**Crystals of space group R3m: mean nearest-neighbour distance, density of states near the Fermi level and formation energy**

Below are 12 crystals of space group R3m with their mean nearest-neighbour distance, density of states near the Fermi level and formation energy. I computed every value in SIESTA 5.4.2 at the AM05 level.

| crystal | mean nearest-neighbour distance (Å) | DOS within 0.2 eV of the Fermi level (states/eV per atom) | formation energy (eV/atom) |
|---|---|---|---|
| SiGe4Sn5 | 2.614 | 0.129 | 0.1126 |
| GaAuTeSe | 2.526 | 0.178 | -0.1057 |
| SrZrAg2Sn2 | 2.810 | 0.194 | -0.2966 |
| Ga4SbAs2P3 | 2.431 | 0.226 | -0.1600 |
| SrAg4TeC | 2.610 | 0.240 | 0.2577 |
| Al2Cu2Ag | 2.603 | 0.297 | -0.0465 |
| SrCu4TeC | 2.361 | 0.324 | 0.1951 |
| Al2Au2C3 | 2.011 | 0.418 | 0.9106 |
| CuBiS2 | 2.413 | 0.448 | -0.0519 |
| SrAu4TeC | 2.533 | 0.536 | 0.3465 |
| AuSbAsI | 2.854 | 0.592 | 0.1012 |
| SbTe3 | 3.113 | 0.639 | 0.0474 |

Knowing the formation energy of a crystal in this table tells little about its mean nearest-neighbour distance. Of all the crystals here, SbTe3 has the largest mean nearest-neighbour distance (3.113 Å) and Al2Au2C3 the smallest mean nearest-neighbour distance (2.011 Å).